### Comparing elastic constant C12, elastic constant C44, density and volume per atom across crystals of two elements

This table covers 15 crystals of two elements. For each one it gives the elastic constant C12, elastic constant C44, density and volume per atom. We calculated these with PET-OMAD-S+D3(BJ), using UPET 0.3.1.

```
crystal,structure,C12 (GPa),C44 (GPa),density (g/cm³),volume per atom (Å³)
SnC7,P-43m,191,250,5.358,7.856
AlN,rock salt,159,307,4.199,8.104
BP,zinc blende,95,161,3.076,11.279
ScN,rock salt,82,170,4.518,10.836
Sn3N4,I-43d,75,68,6.849,14.274
CuCl,zinc blende,67,11,4.601,17.863
GaP,zinc blende,64,60,4.277,19.546
CuBr,zinc blende,58,14,5.665,21.024
GaAs,zinc blende,53,51,5.459,21.999
CdTe,wurtzite,39,11,6.045,32.965
Na2O,Pn-3m,33,37,1.708,20.090
Sb2Se3,R-3m,29,38,6.428,24.823
MgCl2,CdI2 type,25,11,2.517,20.935
CaCl2,fluorite,19,7,2.631,23.352
LiBr,rock salt,15,21,3.861,18.677
```

Of all the crystals, AlN has the highest elastic constant C44 (307 GPa). CaCl2 has the lowest elastic constant C44 (7 GPa). In most cases, a higher elastic constant C12 goes with a higher elastic constant C44. There may be exceptions. CuCl does not fit the trend when compared with Sb2Se3. It has the higher elastic constant C12 of the two (67 GPa and 29 GPa). However, its elastic constant C44 is lower (11 GPa and 38 GPa). CdTe and LiBr are also an exception. CdTe has the higher elastic constant C12 (39 GPa against 15 GPa), but its elastic constant C44 is lower (11 GPa against 21 GPa). Of the crystals in the table, 3 contain nitrogen. On average, their elastic constant C44 is 182 GPa. For the remaining ones it is 56 GPa.